# Debye temperature and mean nearest-neighbour distance across crystals that contain sodium

The table below lists Debye temperature and mean nearest-neighbour distance for 6 crystals that contain sodium. All values were calculated with AM05 in VASP 6.6.1.

```
crystal    structure  elastic Debye temperature (K)  mean nearest-neighbour distance (Å)
NaBr       NiAs type                          185.8                                3.033
NaBr       rock salt                          208.7                                3.000
NaPt2    cubic Laves                          311.1                                2.794
NaCu2    cubic Laves                          346.6                                2.670
NaHO            Cmcm                          419.6                                1.424
NaHO          P2_1/m                          420.8                                1.424
```

The Debye temperature ranges from 185.8 K for NaBr (NiAs type) to 420.8 K for NaHO (P2_1/m). Crystals with a larger mean nearest-neighbour distance mostly have a lower Debye temperature. It is a tendency, not a strict rule.